# Calculated ionisation energy, band gap and electron affinity of films that contain aluminium

All entries in the table below, the ionisation energy, band gap and electron affinity of 13 films that contain aluminium, are results of calculations with revPBE+D3(BJ) performed in CP2K. These calculations start from structures previously relaxed with PBEsol.

| crystal | crystal structure | film | ionisation energy (eV) | band gap (eV) | electron affinity (eV) |
|---|---|---|---|---|---|
| Al2O3(0001) | R-3c | 10.8 Å | 6.56 | 5.0 | 1.56 |
| La2AlGaO6(100) | I4/m | 10.8 Å | 6.06 | 3.4 | 2.65 |
| AlGa2In2P5(11-20) | R3m | 4.0 Å | 5.60 | 2.0 | 3.59 |
| GaAlP2(010) | Pmc2_1 | 20.0 Å | 5.39 | 1.7 | 3.67 |
| Al2Ga2InAs5(100) | I-4m2 | 8.1 Å | 4.81 | 1.0 | 3.80 |
| AlGaBP3(010) | Imm2 | 3.6 Å | 5.19 | 1.3 | 3.86 |
| Al5SbAs4(11-20) | R3m | 8.2 Å | 5.17 | 1.0 | 4.21 |
| AlP(110) | zinc blende | 7.7 Å | 5.82 | 1.4 | 4.38 |
| AlIn4Sb2P3(010) | Cm | 6.4 Å | 4.97 | 0.5 | 4.43 |
| AlIn2BN4(100) | I-4 | 11.4 Å | 4.89 | 0.4 | 4.52 |
| AlCuTe2(11-20) | P3m1 | 6.4 Å | 5.03 | 0.2 | 4.79 |
| GaAlAs2(11-20) | R3m | 6.0 Å | 5.11 | 0.3 | 4.83 |
| AlIn2Cu3O6(100) | C2/m | 14.1 Å | 5.61 | 0.2 | 5.41 |

- The band gap and the electron affinity broadly run against each other: where the band gap is larger, the electron affinity is usually smaller.
- A counterexample is provided by AlP(110) and Al2Ga2InAs5(100). With a band gap of 1.4 eV, AlP(110) lies above Al2Ga2InAs5(100) at 1.0 eV, but its electron affinity, at 4.38 eV, is larger than the 3.80 eV found for Al2Ga2InAs5(100).
- The 3 crystals that contain oxygen have a mean band gap of 2.9 eV, the others one of 1.0 eV.